# Computed minimum optical phonon frequency and Poisson's ratio of selected crystals of space group P-4m2

This table gives the minimum optical phonon frequency and Poisson's ratio of 11 crystals of space group P-4m2, as obtained from PBE calculations carried out in VASP.

```
crystal,min. optical phonon at Γ (cm⁻¹),Poisson's ratio
ZnHgTeS,13.42,0.3627
HgCdSe2,27.73,0.3554
In2SbAs,44.24,0.2799
Cd2SeS,46.52,0.3535
InAlSb2,50.83,0.2677
RbScZnN2,51.00,0.3444
AlInAs2,71.29,0.2672
Ge3C,95.50,0.2244
AlBAs2,122.16,0.2197
Li2MnCoP2,232.66,0.2401
GaAlN2,249.90,0.2475
```

The Poisson's ratio is highest for ZnHgTeS (0.3627) and lowest for AlBAs2 (0.2197). Looking down the table, one sees that the minimum optical phonon frequency mostly runs opposite to the Poisson's ratio: crystals with a higher Poisson's ratio usually have a lower minimum optical phonon frequency. The trend does not hold for GaAlN2 and Ge3C. Although GaAlN2 has the higher Poisson's ratio of the two (0.2475 against 0.2244), its minimum optical phonon frequency is higher than that of Ge3C (249.90 cm⁻¹ against 95.50 cm⁻¹). The mean Poisson's ratio is 0.2505 for the 4 crystals that contain aluminium and 0.3086 for all other entries.